### Calculated band gaps of crystals of space group P31m

For 10 crystals of space group P31m we tabulate the band gaps. These are computed results, obtained with PBE using GPAW. Bear in mind that the mean atomic mass is a property of the formula alone and not an output of the calculations.

\begin{tabular}{lrr}
\hline
crystal & band gap (eV) & mean atomic mass (u) \\
\hline
TiCoGe & 0.000 & 59.8 \\
Hg6Te2SeS3 & 0.000 & 136.2 \\
B6AsP2N3 & 0.473 & 20.3 \\
Al3GaIn2N6 & 1.434 & 38.7 \\
Na2TeO & 0.147 & 47.4 \\
Na2SeO & 0.611 & 35.2 \\
B6Sb5N & 0.371 & 57.3 \\
B6P5N & 0.886 & 19.5 \\
Na2SO & 1.063 & 23.5 \\
FeCo3Ni3Pd5 & 0.000 & 78.4 \\
\hline
\end{tabular}

There is a tendency, rather than a strict rule, for a higher mean atomic mass to accompany a smaller band gap. Compare Al3GaIn2N6 with B6AsP2N3. The mean atomic mass is 38.7 u for Al3GaIn2N6 and 20.3 u for B6AsP2N3, so Al3GaIn2N6 has the higher mean atomic mass, but its band gap is larger: 1.434 eV against 0.473 eV. If we separate out the 4 crystals that contain nitrogen, their mean band gap comes to 0.791 eV, compared with 0.303 eV for the rest. The series Na2SO 1.063 eV, Na2SeO 0.611 eV, Na2TeO 0.147 eV replaces one element by the next one down its group, and the band gap drops each time.